**Crystals that contain silver, calculated mean nearest-neighbour distance and density**

I calculated the mean nearest-neighbour distance and density for 19 crystals that contain silver with PBE, using VASP 6.6.1, and list the results below.

| crystal | mean nearest-neighbour distance (Å) | density (g/cm³) |
|---|---|---|
| Cd3CoNi3Ag (P4mm) | 2.6048 | 9.12 |
| AgGeB4 (Pmmm) | 2.0416 | 5.84 |
| LiAgSnSbAs (Pmm2) | 2.7145 | 5.49 |
| NiCu3Ag2Sn2 (Pm) | 2.6578 | 9.15 |
| AlGa3Ag4O8 (P-3m1) | 2.0333 | 6.76 |
| AlAg (P4/mmm) | 2.8364 | 6.56 |
| CuAgN2O4 (Cm) | 1.4496 | 3.35 |
| K4Ag2AsP (Amm2) | 2.9455 | 3.31 |
| ScTl4AgH8 (Cmmm) | 2.0822 | 6.68 |
| AgAuSn2 (P3m1) | 2.8516 | 9.44 |
| NiAg (WC type) | 2.7269 | 9.61 |
| Al3Cu3Ag2 (P-6m2) | 2.5271 | 6.40 |
| ScCd3Ag4 (Im-3m) | 2.9517 | 8.53 |
| NaAgBr2 (P3m1) | 2.9559 | 4.61 |
| Ag2SnAs2S6 (P-3) | 2.3659 | 4.17 |
| KIn2AgSe4 (I-4) | 2.7096 | 4.46 |
| ScAlAg2 (Heusler) | 2.8623 | 6.62 |
| Al2CuAg (Cm) | 2.6574 | 6.08 |
| Ag6TeC (P-6m2) | 2.4867 | 8.27 |

In this set, knowing the mean nearest-neighbour distance of a crystal tells little about its density. Although the mean nearest-neighbour distance of AlAg (2.8364 Å) is close to that of AgAuSn2 (2.8516 Å), their values of density, 6.56 g/cm³ and 9.44 g/cm³, are well separated. At the top end of mean nearest-neighbour distance is NaAgBr2 with 2.9559 Å. At the bottom end is CuAgN2O4 with 1.4496 Å.